## Density of states near the Fermi level and mean nearest-neighbour distance of crystals that contain nickel

Each row is one of 10 crystals that contain nickel. The columns give density of states near the Fermi level and mean nearest-neighbour distance. Every value was calculated with PBEsol, using ABINIT.

```
crystal	structure	DOS within 0.2 eV of the Fermi level (states/eV per atom)	mean nearest-neighbour distance (Å)
Al3NiPtRh	P4mm	0.4	2.544
NiMo3	Pm-3n	1.1	2.487
AlNi	CsCl type	0.4	2.479
Al2NiCu	R3m	0.5	2.465
GaNi5As	P4/mmm	0.2	2.363
AlNi5As	P4/mmm	0.2	2.361
Ni5SiAs	P4/mmm	0.6	2.361
NiGe	Pnma	0.3	2.328
GaNi3C	Pm-3m	0.4	2.024
Ni3N	P6_322	0.6	1.858
```

The mean nearest-neighbour distance spans from 1.858 Å for Ni3N to 2.544 Å for Al3NiPtRh. Knowing the mean nearest-neighbour distance of a crystal here says little about its density of states near the Fermi level.